The table lists the mean nearest-neighbour distance and c-axis lattice thermal conductivity at 300 K of 11 crystals that contain oxygen. All values were calculated with PBEsol in the unnamed plane-wave code.

```
crystal	mean nearest-neighbour distance (Å)	c-axis lattice thermal conductivity at 300 K (W/(m K))
HfSiO4 (I4_1/amd)	1.71	21
Ga2O3 (R-3c)	1.93	16
BaWO4 (I4_1/a)	1.94	2
TiGeO4 (I4_1/a)	1.82	4
ZnCdO2 (P3m1)	2.03	3
MgO (R-3m)	2.11	14
La2O3 (R-3)	2.37	4
La2O3 (R-3c)	2.39	5
NaTaO3 (R3c)	2.04	4
ZrGeO4 (I4_1/a)	1.84	9
ZnO (wurtzite)	1.97	51
```

Of all entries, ZnO shows the highest c-axis lattice thermal conductivity at 300 K, 51 W/(m K). At the other end is BaWO4, with 2 W/(m K). In this set, the mean nearest-neighbour distance does not follow the c-axis lattice thermal conductivity at 300 K.